We have now completed PBE+D3(BJ) calculations in GPAW for 7 sheets that contain aluminium, and the table below gives the resulting layer spacing, ionisation energy and electron affinity for each of them.

| crystal | form | layer spacing (Å) | ionisation energy (eV) | electron affinity (eV) |
|---|---|---|---|---|
| AlAgCl4 | 2 layers | 5.6799 | 6.45 | 3.41 |
| AlGaCl6 | 2 layers | 5.9283 | 7.84 | 4.04 |
| AlOF | 2 layers | 5.8950 | 7.93 | 2.31 |
| MgAl2H8 | 3 layers | 5.7392 | 7.74 | 3.22 |
| Al2SeS | 2 layers | 8.0054 | 5.81 | 4.06 |
| AlCuI4 | 2 layers | 6.6327 | 4.72 | 4.21 |
| NbAlBr2N2 | 2 layers | 5.6538 | 5.48 | 4.42 |

Of all the entries, Al2SeS shows the largest layer spacing, namely 8.0054 Å, and NbAlBr2N2 the smallest, namely 5.6538 Å. As far as this table shows, the electron affinity and the layer spacing vary independently of each other. Although the electron affinity of AlGaCl6 (4.04 eV) is very close to that of Al2SeS (4.06 eV), the two differ clearly in layer spacing, with 5.9283 Å against 8.0054 Å.